Crystals of space group Pc: density, shear modulus and bulk modulus

For 6 crystals of space group Pc, I give the density, shear modulus and bulk modulus below. These are calculated values, obtained with PBEsol as implemented in VASP.

```
crystal  density (g/cm³)  shear modulus (GPa)  bulk modulus (GPa)
MgAs3P              4.20                 28.1                  51
TaSbO4              7.73                 52.3                  68
Ag4TeSe             8.55                 14.8                  72
LuTaO4              9.65                 69.9                 161
TaNbP2              8.99                123.1                 210
TaNbN2             11.76                260.2                 351
```

The density and the bulk modulus tend to rise together in this table. Compare LuTaO4 with TaNbP2: LuTaO4 has the higher density (9.65 g/cm³ versus 8.99 g/cm³), but a bulk modulus (161 GPa) that is lower than that of TaNbP2 (210 GPa). Of all entries, TaNbN2 shows the highest density, 11.76 g/cm³. At the other end is MgAs3P, with 4.20 g/cm³.